### Table of band gap, surface energy, ionisation energy and electron affinity for films that contain nitrogen

The values below are calculated, not measured. They give the band gap, surface energy, ionisation energy and electron affinity of 7 films that contain nitrogen, from LDA runs in VASP 6.6.1.

\begin{tabular}{lrrrrrr}
\hline
crystal & crystal structure & film & band gap (eV) & surface energy (J/m²) & ionisation energy (eV) & electron affinity (eV) \\
\hline
YSc2AlN4(11-20) & R3m & 4.7 Å & 1.138 & 2.7 & 3.82 & 2.68 \\
Sc3AlInN5(110) & I4mm & 6.6 Å & 1.071 & 1.2 & 4.11 & 3.04 \\
ScGaN2(11-20) & R-3m & 9.3 Å & 1.115 & 2.5 & 4.30 & 3.18 \\
Ga5AsP2N2(11-20) & R3m & 3.6 Å & 2.114 & 0.5 & 5.84 & 3.73 \\
Ga3As2N(11-20) & P3m1 & 5.6 Å & 0.581 & 0.6 & 5.26 & 4.67 \\
InN(10-10) & wurtzite & 12.2 Å & 0.191 & 1.5 & 5.39 & 5.20 \\
TaSeN(010) & P2\_1/c & 5.7 Å & 0.410 & 1.1 & 6.21 & 5.80 \\
\hline
\end{tabular}

Crystals with a larger electron affinity mostly have a smaller band gap. There are exceptions. Among the departures from this tendency is Ga5AsP2N2(11-20). Its electron affinity of 3.73 eV exceeds the 3.04 eV of Sc3AlInN5(110), whereas its band gap (2.114 eV) is larger than the 1.071 eV found for Sc3AlInN5(110). Of all crystals here, Ga5AsP2N2(11-20) has the largest band gap. Its value is 2.114 eV. The smallest band gap belongs to InN(10-10), with 0.191 eV.